Calculated change in volume per atom, distance to the site's neighbours and density of states near the Fermi level of point defects in crystals that contain germanium

The entries of the following table give the change in volume per atom, distance to the site's neighbours and density of states near the Fermi level of 9 point defects in crystals that contain germanium, as computed with r2SCAN in VASP 6.6.1.

| crystal | crystal structure | defect | change in volume (%) | mean distance to neighbours (Å) | DOS within 0.4 eV of the Fermi level (states/eV per atom) |
|---|---|---|---|---|---|
| LiGe | I4_1/amd | 16.7% Si | -1.44 | 2.7635 | 0.202 |
| Si4Ge3C | R3m | 6.25% Al | 0.35 | 2.3816 | 0.111 |
| Ti2Pt2SiGe | Pmn2_1 | Ga-doped, cell of 24 atoms | 0.67 | 2.6323 | 0.474 |
| Ta2W2Si5Ge3 | Pm | 10% Al | 0.72 | 2.7082 | 0.248 |
| Si3Ge5C2 | Cm | 20% Sb | 5.20 | 2.6258 | 0.167 |
| PdPtGe | Pm | 16.7% Zn | 0.06 | 2.7698 | 0.200 |
| Si3Ge3C2 | P3m1 | Sn-doped, cell of 32 atoms | 1.69 | 2.4590 | 0.143 |
| Ge3C2S2 | P3 | As-doped, cell of 28 atoms | -0.06 | 2.3771 | 0.087 |
| SiGe4Sn2Pb | Pm | 25% Bi | 2.32 | 2.7646 | 0.256 |

The two ends of the range in density of states near the Fermi level are marked by Ga-doped Ti2Pt2SiGe, with 0.474 states/eV per atom, and by As-doped Ge3C2S2, with 0.087 states/eV per atom. On the whole, the distance to the site's neighbours follows the density of states near the Fermi level, with crystals of higher density of states near the Fermi level mostly showing a larger distance to the site's neighbours. A counterexample is provided by Ga-doped Ti2Pt2SiGe, whose density of states near the Fermi level of 0.474 states/eV per atom is higher than the 0.200 states/eV per atom of PdPtGe with 16.7% Zn, while its distance to the site's neighbours of 2.6323 Å is smaller than that of PdPtGe with 16.7% Zn, which is 2.7698 Å.